Calculated lattice parameter a, density and formation energy for crystals of space group R-3m that contain silicon

What follows is a table of lattice parameter a, density and formation energy for 6 crystals of space group R-3m that contain silicon, computed with PW91 in VASP 6.6.1. The column for mean atomic mass doesn't depend on the calculations at all, only on the formula.

```
crystal  mean atomic mass (u)  a (Å)  density (g/cm³)  formation energy (eV/atom)
SiGe                       50   3.97              3.8                       0.026
LaNi2Si                    71   4.03              6.7                      -0.667
LaCo2Si                    71   4.02              6.8                      -0.505
LaCu2Si                    74   4.13              6.5                      -0.392
LaPd2Si                    95   4.27              7.7                      -0.824
LaPt2Si                   139   4.24             11.2                      -1.017
```

By and large, the mean atomic mass is higher for crystals whose lattice parameter a is larger. Against the tendency, LaPd2Si and LaPt2Si stand the other way round in mean atomic mass: LaPd2Si has the larger lattice parameter a (4.27 Å vs. 4.24 Å), but a mean atomic mass of 95 u, which is lower than 139 u. With only one element changing down its group, LaNi2Si 4.03 Å, LaPd2Si 4.27 Å, LaPt2Si 4.24 Å, the lattice parameter a shows no single direction. LaPd2Si has the largest lattice parameter a here (4.27 Å), and SiGe the smallest (3.97 Å). Measured volumes are usually a little smaller than those from PW91, so the calculated densities are slightly low.